## Results for crystals of space group I-4m2: minimum direct gaps

For 16 crystals of space group I-4m2, the table gives the minimum direct gaps. The values come from calculations with PBE, carried out in CP2K. The mean atomic mass is not a result of the calculations. It follows directly from the formula.

\begin{tabular}{lrr}
\hline
crystal & mean atomic mass (u) & minimum direct gap (eV) \\
\hline
TaSi2SbO8 & 40.6 & 1.14 \\
La3Ge2N3O4 & 55.7 & 0.80 \\
Si6GeC7 & 23.2 & 1.68 \\
HfSi2PbO8 & 47.5 & 1.11 \\
ScTaSi2O8 & 34.2 & 3.82 \\
Cd5Se3S2 & 86.3 & 0.63 \\
Si6SnC7 & 26.5 & 1.37 \\
ScAl2N3 & 23.5 & 2.45 \\
Y2TeSe2 & 92.7 & 0.69 \\
Ti3NiPt2Ge3 & 90.0 & 0.83 \\
Si2C3 & 18.4 & 1.80 \\
ScNbO4 & 33.6 & 2.24 \\
Si5Ge & 35.5 & 0.64 \\
Si6PbC7 & 32.8 & 1.04 \\
Y2GeS4 & 54.1 & 1.36 \\
Zn3Te2S & 80.6 & 0.94 \\
\hline
\end{tabular}

The minimum direct gap mostly falls as the mean atomic mass rises. ScTaSi2O8 and Si6GeC7 form an exception. The mean atomic mass of ScTaSi2O8 (34.2 u) is higher than that of Si6GeC7 (23.2 u). Even so, the minimum direct gap of ScTaSi2O8 (3.82 eV) is larger than that of Si6GeC7 (1.68 eV).

ScTaSi2O8 and ScNbO4 match closely in mean atomic mass, at 34.2 u and 33.6 u respectively. Their minimum direct gaps, 3.82 eV and 2.24 eV, do not. The minimum direct gap is largest for ScTaSi2O8 (3.82 eV). It is smallest for Cd5Se3S2 (0.63 eV).